This table lists the lattice parameter a, longitudinal speed of sound and shear modulus of 6 crystals of space group Pm-3m that contain carbon, calculated with SevenNet-0 in SevenNet.

```
crystal   a (Å)  longitudinal speed of sound (km/s)  shear modulus (GPa)
Hf4C3N   4.6213                                5.91                143.6
Hf3VC4   4.5512                                6.39                146.8
HfTa3C4  4.5149                                6.00                137.1
Hf3AlC   4.4873                                4.25                 45.2
TaMo3C4  4.4075                                6.11                 50.1
Co3PbC   3.9034                                4.27                 35.5
```

Hf4C3N comes out on top for lattice parameter a with 4.6213 Å, while Co3PbC sits at the bottom with 3.9034 Å. The shear modulus and the lattice parameter a mostly move together, so a higher shear modulus usually means a larger lattice parameter a. Compare Hf3VC4 with Hf4C3N. Although the shear modulus of Hf3VC4 is higher (146.8 GPa against 143.6 GPa), its lattice parameter a is smaller, at 4.5512 Å against 4.6213 Å.